Calculated values of the mean nearest-neighbour distance, formation energy and density are reported here for 19 crystals of space group Fmm2. All calculations used PBEsol as implemented in VASP.

```
crystal        mean nearest-neighbour distance (Å)  formation energy (eV/atom)  density (g/cm³)
Al4TeSeO2                                    2.159                       −0.92             3.21
Cs2Al2Br3Cl3                                 2.716                       −1.47             3.66
Rb2Ti2Cu2P3N                                 2.330                       −0.64             3.73
Rb2InAgBr3Cl3                                2.811                       −1.31             4.14
Cs2TeI3Cl3                                   2.970                       −1.19             4.22
Cs2Cu2Br3Cl3                                 2.526                       −1.15             4.46
FeCu2SnS4                                    2.279                       −0.36             4.69
Cs2AgAuBr3Cl3                                2.659                       −1.10             4.96
ZnCu2GeSe2S2                                 2.302                       −0.40             5.11
GaCd2AgSe2S2                                 2.413                       −0.52             5.30
In8Sb7As                                     2.766                       −0.09             5.67
Ga2Ag2Te3Se                                  2.656                       −0.08             7.06
Zr5HfAgAu2                                   2.937                       −0.34            10.28
Lu3GeN3O2                                    2.018                       −1.91            10.52
Ta4C3N                                       2.234                       −0.54            14.41
W10Si5Ge                                     2.509                       −0.17            14.86
W4Mo3                                        2.720                        0.00            15.59
Au12Pb3Sb                                    2.839                        0.00            15.99
Au12Bi3Sb                                    2.860                        0.01            16.14
```

In terms of formation energy, Au12Bi3Sb (0.01 eV/atom) and Lu3GeN3O2 (−1.91 eV/atom) mark the two ends of the range. Crystals with a higher formation energy tend to have a higher density as well. The tendency does not hold for Rb2Ti2Cu2P3N compared with Lu3GeN3O2. Although the formation energy of Rb2Ti2Cu2P3N is higher, −0.64 eV/atom as opposed to −1.91 eV/atom, its density of 3.73 g/cm³ is lower than the 10.52 g/cm³ of Lu3GeN3O2.